# Comparing maximum shift of a host atom and outward shift of the neighbours across aluminium vacancies in crystals that contain nitrogen

The following table covers 8 aluminium vacancies in crystals that contain nitrogen. It shows their calculated maximum shift of a host atom and outward shift of the neighbours, obtained with PBE in VASP 6.6.1.

| crystal | crystal structure | defect | max. shift of a host atom (Å) | mean outward shift of neighbours (Å) |
|---|---|---|---|---|
| AlGaInN3 | P3m1 | Al vacancy (site 2 of 2), cell of 35 atoms | 0.48 | 0.4 |
| Al4GaInN6 | P3m1 | Al vacancy (site 3 of 4), cell of 35 atoms | 0.32 | 0.3 |
| Al5InN6 | Cm | Al vacancy (site 5 of 5), cell of 35 atoms | 0.31 | 0.3 |
| Al2InN3 | Cm | Al vacancy (site 2 of 4), cell of 35 atoms | 0.31 | 0.3 |
| ScAlGa2N4 | P3m1 | Al vacancy, cell of 31 atoms | 0.27 | 0.3 |
| Ga3AlN4 | P3m1 | Al vacancy, cell of 31 atoms | 0.28 | 0.2 |
| ScAlN2 | C2/m | Al vacancy, +1% biaxial strain in the (11-20) plane, cell of 35 atoms | 0.16 | 0.1 |
| Al3Ga3As5N | Pmm2 | Al vacancy (site 3 of 3), cell of 23 atoms | 0.19 | −0.1 |

For most crystals here, the maximum shift of a host atom and the outward shift of the neighbours change in the same direction. A larger maximum shift of a host atom usually comes with a larger outward shift of the neighbours. The tendency does not hold everywhere. Take the Al vacancy in Ga3AlN4 and the Al vacancy in ScAlGa2N4. The maximum shift of a host atom of the Al vacancy in Ga3AlN4 is 0.28 Å and that of the Al vacancy in ScAlGa2N4 is 0.27 Å, so the Al vacancy in Ga3AlN4 has the larger maximum shift of a host atom. Even so, the outward shift of the neighbours of the Al vacancy in Ga3AlN4 is smaller than that of the Al vacancy in ScAlGa2N4, 0.2 Å compared with 0.3 Å. The 4 crystals that contain indium have a mean maximum shift of a host atom of 0.35 Å. For the rest, the mean is 0.23 Å.